Calculated elastic constant C11 and lattice parameter a for crystals with the cubic perovskite structure

We calculated elastic constant C11 and lattice parameter a for 15 crystals with the cubic perovskite structure with PET-OMat-S, using UPET, and put the results in the table below. Just to be clear, the mean atomic mass comes from the formula, not from the calculations.

| crystal | C11 (GPa) | mean atomic mass (u) | a (Å) |
|---|---|---|---|
| ScFeTe3 | 39 | 96.7 | 5.1180 |
| CsPbBr3 | 42 | 116.0 | 6.0061 |
| RbPbBr3 | 43 | 106.5 | 5.9820 |
| TlGeI3 | 44 | 131.5 | 5.9231 |
| RbSnBr3 | 45 | 88.8 | 5.8765 |
| RbGeBr3 | 49 | 79.6 | 5.5791 |
| KCuH3 | 89 | 21.1 | 3.7238 |
| CsMnF3 | 92 | 49.0 | 4.3967 |
| RbCaF3 | 100 | 36.5 | 4.5163 |
| KMnF3 | 111 | 30.2 | 4.2628 |
| KZnF3 | 118 | 32.3 | 4.1304 |
| LaTlO3 | 227 | 78.3 | 4.3027 |
| SrSnO3 | 274 | 50.9 | 4.1122 |
| SrNbO3 | 321 | 45.7 | 4.0893 |
| LiTaO3 | 447 | 47.2 | 3.9599 |

Of all the crystals listed, LiTaO3 comes out with the highest elastic constant C11, 447 GPa, while ScFeTe3 has the lowest, 39 GPa. Crystals with a higher elastic constant C11 mostly have a smaller lattice parameter a. LaTlO3 and KCuH3 don't follow the trend. The elastic constant C11 of LaTlO3 is 227 GPa, that of KCuH3 89 GPa, yet LaTlO3 has the larger lattice parameter a: 4.3027 Å against 3.7238 Å. Here's a series where only one element changes down the group: RbGeBr3 49 GPa, RbSnBr3 45 GPa, RbPbBr3 43 GPa. Elastic constant C11 goes down at each step.